Maximum zone-centre phonon frequency without LO shift and elastic constant C12 of crystals of space group P4mm

The table below lists maximum zone-centre phonon frequency without LO shift and elastic constant C12 for 8 crystals of space group P4mm. All values were calculated with PBEsol in the unnamed plane-wave code.

```
crystal     max. phonon at Γ, no LO shift (cm⁻¹)  C12 (GPa)
Zn2Ni2SbAs                                233.79     125.25
NbGaRhRu                                  237.85     171.01
Cu2AgPt                                   238.82     124.49
Th2BiIO2                                  385.42      58.35
Th2SbIO2                                  397.00      60.59
Th2AsIO2                                  455.60      20.20
RbTi2PC                                   588.38      70.32
Ti3VCN3                                   657.34     210.62
```

No clear trend links the elastic constant C12 to the maximum zone-centre phonon frequency without LO shift within this table. The maximum zone-centre phonon frequency without LO shift is highest for Ti3VCN3 (657.34 cm⁻¹) and lowest for Zn2Ni2SbAs (233.79 cm⁻¹). Down a single group of the periodic table, the maximum zone-centre phonon frequency without LO shift declines step by step: Th2AsIO2 455.60 cm⁻¹, Th2SbIO2 397.00 cm⁻¹, Th2BiIO2 385.42 cm⁻¹.